**Fermi velocity, degree of spin polarisation near the Fermi level and volume per atom of crystals that contain nickel**

Given below: Fermi velocity, degree of spin polarisation near the Fermi level and volume per atom of 7 crystals that contain nickel. All values were calculated with PBE, using VASP 6.6.1.

<table>
<tr><th>crystal</th><th>structure</th><th>mean Fermi velocity (×10⁵ m/s)</th><th>degree of spin polarisation (%)</th><th>volume per atom (Å³)</th></tr>
<tr><td>ZnCdFeNi</td><td>Pmm2</td><td>3.5</td><td>48.6</td><td>14.390</td></tr>
<tr><td>FeCoNiPb</td><td>F-43m</td><td>2.0</td><td>64.7</td><td>14.313</td></tr>
<tr><td>FeNi2Pt</td><td>R-3m</td><td>3.2</td><td>65.7</td><td>12.617</td></tr>
<tr><td>CoNi2Pd</td><td>C2/m</td><td>2.5</td><td>76.2</td><td>12.141</td></tr>
<tr><td>CoNi2Cu</td><td>Cmmm</td><td>2.3</td><td>72.7</td><td>11.144</td></tr>
<tr><td>FeCo2Ni</td><td>P-6m2</td><td>2.5</td><td>67.9</td><td>11.103</td></tr>
<tr><td>Mn3Ni</td><td>Cu3Au type</td><td>2.9</td><td>14.8</td><td>10.688</td></tr>
</table>

Volume per atom: maximum 14.390 Å³ (ZnCdFeNi), minimum 10.688 Å³ (Mn3Ni). Volume per atom and Fermi velocity appear unrelated in these data. Mean volume per atom: 13.106 Å³ for the 4 crystals that contain iron, 11.324 Å³ for the rest.